### Maximum atomic spin moment and defect formation energy of zinc vacancies

The table lists maximum atomic spin moment and defect formation energy for 8 zinc vacancies. All values were calculated with PBEsol in VASP 6.6.1.

| crystal | crystal structure | defect | max. spin moment of an atom (μB) | defect formation energy (eV) |
|---|---|---|---|---|
| MnZn | CsCl type | Zn vacancy, cell of 31 atoms | 2.920 | 1.798 |
| MgZn2O3 | P-3m1 | Zn vacancy, cell of 23 atoms | 0.242 | 4.696 |
| Mg4Zn3O7 | Cm | Zn vacancy (site 3 of 3), cell of 27 atoms | 0.244 | 4.753 |
| Mg3ZnO4 | Cmmm | Zn vacancy, −1% biaxial strain in the (001) plane, cell of 31 atoms | 0.182 | 5.220 |
| MgZn3O4 | Amm2 | Zn vacancy (site 2 of 2), cell of 31 atoms | 0.298 | 5.657 |
| Mg2Zn3O5 | Imm2 | Zn vacancy (site 1 of 2), cell of 29 atoms | 0.278 | 6.083 |
| Zn2AlGa3O8 | R-3m | Zn vacancy, cell of 27 atoms | 0.423 | 6.479 |
| ZnIn2O4 | spinel | Zn vacancy, cell of 27 atoms | 0.319 | 6.523 |

The maximum atomic spin moment and the defect formation energy of these crystals vary independently, as far as the table shows. The defect formation energy is highest for the Zn vacancy in ZnIn2O4 and lowest for the Zn vacancy in MnZn, at 6.523 eV and 1.798 eV respectively. The defects are neutral, and their energies are for atoms exchanged with the pure elements.